# Properties of crystals that contain rhenium: density, formation energy and maximum atomic spin moment

Calculated values of density, formation energy and maximum atomic spin moment are given below for 12 crystals that contain rhenium. All calculations were performed with PBE+D3(BJ) in the unnamed code. Calculations of this kind do not establish that every one of these crystals can be made. Some of them exist only on paper.

```
crystal	structure	density (g/cm³)	formation energy (eV/atom)	max. spin moment of an atom (μB)
TiReS4	P-6m2	5.69	-0.864	0.27
ReMo3S8	P-6m2	5.89	-0.858	0.17
VReS4	P-3m1	6.16	-0.716	0.45
NbReS4	P-6m2	6.33	-0.813	0.17
ReMo3Se2S6	P-6m2	6.38	-0.768	0.30
ReMo3Se3S5	P3m1	6.63	-0.725	0.34
ReW2MoS8	P-6m2	7.25	-0.829	0.23
VReSe2S2	P3m1	7.26	-0.575	0.21
TaRe2SnSe3S5	P3m1	7.49	-0.411	0.18
ReW3Se2S6	P3m1	8.38	-0.710	0.29
TaReSe3S	P3m1	9.03	-0.580	0.23
ReTeSe	P-6m2	10.08	0.075	0.42
```

The formation energy and the maximum atomic spin moment do not appear to be related in any clear way here. For VReS4 and ReW3Se2S6, the values of formation energy lie close together (−0.716 eV/atom, −0.710 eV/atom), whereas those of maximum atomic spin moment do not (0.45 μB, 0.29 μB).